Calculations with r2SCAN in VASP 6.6.1 give the net spin moments per atom of the 10 crystals of space group P6_3/mmc shown in the table. Structural relaxation was carried out separately, with PBE+U, prior to these calculations. The mean atomic mass column is derived from the formula of each crystal, not calculated.

```
crystal     net moment per atom (μB)  mean atomic mass (u)
RbK2Mn3F9                      0.000                    33
Cs3Mg2MnF9                     0.333                    45
Rb3Ni2F9                       0.143                    39
Cs3Mn2F9                       0.571                    49
Mn4AlGaO7                      0.000                    33
Mn2AlGaO5                      0.000                    32
Rb3MnZn2F9                     0.333                    41
CsFeF3                         0.535                    49
InFeHg4O7                      0.367                    83
Rb3MgMn2F9                     0.000                    37
```

As a rule, though not without exception, a crystal with a higher mean atomic mass also has a larger net spin moment per atom. The trend does not hold for every pair. InFeHg4O7 has the higher mean atomic mass (83 u against 49 u), yet its net spin moment per atom is smaller than that of Cs3Mn2F9 (0.367 μB against 0.571 μB).

These results say nothing about whether each crystal can be made, and some of the crystals are known only from calculations.